## Calculated formation energy and mean nearest-neighbour distance for crystals that contain tantalum

For this part of the report we calculated the formation energy and mean nearest-neighbour distance of 11 crystals that contain tantalum using PET-OMat-S in UPET 0.3.1, and the results are collected in the table. Unlike the other columns, the mean atomic mass is taken from the formula and not from the calculations.

```
crystal           formation energy (eV/atom)  mean atomic mass (u)  mean nearest-neighbour distance (Å)
TiTaVSi6 (P2)                        -0.4887                 49.81                               2.5267
TaAl5 (R32)                          -0.1652                 52.64                               2.7692
TiTaNbN3 (P-62m)                     -1.2936                 60.62                               2.0975
Ta2Mo3CN4 (P3m1)                     -0.6373                 71.78                               2.1909
TaCoNiSi (P4mm)                      -0.2671                 81.67                               2.4560
LiYTa (P6_3/mmc)                      0.4531                 92.27                               2.8176
TaC (P6_3/mmc)                       -0.4619                 96.48                               2.1423
TaAuN2 (R-3m)                        -0.4996                101.48                               2.0832
Ta2Nb3As5 (C2/m)                     -0.2083                101.52                               2.6110
Ta3Mo5 (Im-3m)                       -0.1463                127.82                               2.7826
Ta2W2Mo3 (C2/m)                      -0.0939                145.35                               2.7542
```

In general, the mean nearest-neighbour distance and the formation energy go up together, although not in every case. One case that goes against this is TiTaVSi6 compared with TaCoNiSi. With a mean nearest-neighbour distance of 2.5267 Å against 2.4560 Å, TiTaVSi6 has the larger mean nearest-neighbour distance, but its formation energy of -0.4887 eV/atom is lower than the -0.2671 eV/atom of TaCoNiSi. The mean nearest-neighbour distance is almost the same for TiTaNbN3 (2.0975 Å) and TaAuN2 (2.0832 Å), while the formation energy differs clearly: -1.2936 eV/atom against -0.4996 eV/atom.